Using PBE as implemented in SIESTA 5.4.2, the effective electron mass, minimum direct gap and effective hole mass of 9 crystals of 5 elements were calculated. The results are shown below. Unlike the other columns, the mean atomic mass comes from the formula alone and not from the calculations.

```
crystal,electron mass (mₑ),minimum direct gap (eV),mean atomic mass (u),hole mass (mₑ)
ZrHfSiGeO8 (I-4),1.6,4.1,41.5,1.52
TaNbAl2N4O2 (P1),3.1,2.8,41.6,1.97
Mg3CdSi2Ge2N8 (P1),0.3,2.6,31.2,1.21
Mg4Hf2SiSnN8 (P1),0.4,2.6,44.6,2.16
BaCaHfTiO6 (F-43m),0.6,2.4,50.0,1.21
SrCaZrSnO6 (P4/mmm),0.3,1.8,43.4,1.47
Mg2Zn2TeSeS2 (P1),0.2,1.6,56.3,0.45
Cs2LaYZn2Te6 (C2/m),0.4,1.6,115.8,0.42
Y2AlGaIn2N6 (Pm),0.2,1.3,49.0,0.70
```

The minimum direct gap and the effective hole mass tend to rise together: a larger minimum direct gap usually comes with a larger effective hole mass. Not every pair follows the pattern. For ZrHfSiGeO8 and Mg4Hf2SiSnN8, the minimum direct gaps are 4.1 eV and 2.6 eV, so ZrHfSiGeO8 has the larger minimum direct gap, yet the effective hole masses are 1.52 mₑ and 2.16 mₑ, and the effective hole mass of ZrHfSiGeO8 is the smaller one. The 3 crystals that contain silicon have a mean minimum direct gap of 3.1 eV, and the others one of 1.9 eV. The calculations say nothing about whether all of these crystals can be made. A number of them are known only in theory.